The table lists the shear modulus, elastic constant C33 and mean nearest-neighbour distance of 6 crystals of space group P4mm that contain oxygen, calculated with r2SCAN+rVV10 in the unnamed plane-wave code.

```
crystal,shear modulus (GPa),C33 (GPa),mean nearest-neighbour distance (Å)
ZrTiPb2O6,52,126.41,2.04
HfTiPb2O6,57,149.55,2.04
TiSnPb2O6,65,154.67,2.05
Ba2TiPbO6,82,179.64,2.14
BaSnO2,31,49.57,2.31
LaBiI2O2,19,28.01,2.71
```

If we rank the crystals by elastic constant C33, we get the same ranking as by shear modulus, without exception. Of all entries, Ba2TiPbO6 has the highest shear modulus, at 82 GPa, and LaBiI2O2 the lowest shear modulus, at 19 GPa.